### The gap between filled and empty levels, distance to the site's neighbours and change in volume per atom of point defects in crystals that contain oxygen

The table below lists the gap between filled and empty levels, distance to the site's neighbours and change in volume per atom of 9 point defects in crystals that contain oxygen, which we calculate with r2SCAN in VASP.

| crystal | crystal structure | defect | gap between filled and empty levels (eV) | mean distance to neighbours (Å) | change in volume (%) |
|---|---|---|---|---|---|
| TaAlO4 | Pbcn | 6.25% Cl | 0.00 | 2.3764 | 4.5 |
| Ag2O | Pn-3m | F-doped, cell of 24 atoms | 0.00 | 2.2131 | 3.1 |
| Na2MgC2O6 | R-3 | Si-doped, cell of 44 atoms | 5.17 | 1.5615 | 2.2 |
| RbKAl2Ge2O8 | P3 | 4.17% H | 0.93 | 1.8572 | 1.4 |
| CaZn3O4 | Amm2 | 12.5% N | 1.28 | 2.0654 | 1.4 |
| Mg4Zn3O7 | R3m | 4.76% N | 0.26 | 2.1266 | 0.4 |
| MgZn2CdO4 | R3m | In-doped, cell of 32 atoms | 0.00 | 2.0924 | 0.3 |
| TiO2 | Fd-3m | Ga-doped, cell of 24 atoms | 0.00 | 1.8250 | 0.1 |
| ZrGeO4 | I4_1/a | Si-doped, cell of 24 atoms | 4.55 | 1.6646 | −1.5 |

Crystals with a larger gap between filled and empty levels tend to have a smaller distance to the site's neighbours, though the relation is not strict. The tendency does not hold for Mg4Zn3O7 with 4.76% N and Ga-doped TiO2. With 0.26 eV against 0.00 eV, Mg4Zn3O7 with 4.76% N has the larger gap between filled and empty levels, yet its distance to the site's neighbours is larger: 2.1266 Å against 1.8250 Å.